# Results for crystals of space group P6_3mc that contain antimony: minimum optical phonon frequency and lattice parameter a

We start with 8 crystals of space group P6_3mc that contain antimony. Their minimum optical phonon frequency and lattice parameter a were calculated with PBEsol in VASP 6.6.1, and the table shows the results.

```
crystal  min. optical phonon at Γ (cm⁻¹)  a (Å)
LiMgSb                              58.7  4.649
LiCdSb                              42.7  4.646
LiZnSb                              62.6  4.396
KSnSb                               29.1  4.377
LiCuSb                              47.6  4.355
KBeSb                              -28.2  4.205
LiBeSb                              93.8  4.138
CaAlSbO                             56.0  4.098
```

In this table the lattice parameter a and the minimum optical phonon frequency show no clear relation to each other. The minimum optical phonon frequency ranges from -28.2 cm⁻¹ for KBeSb up to 93.8 cm⁻¹ for LiBeSb. Averaged over the 5 crystals that contain lithium, the minimum optical phonon frequency is 61.1 cm⁻¹. For the remaining crystals the average is 19.0 cm⁻¹. The phonon frequencies in the table include negative values. By convention these represent imaginary frequencies, which indicate that this form of the structure is not stable.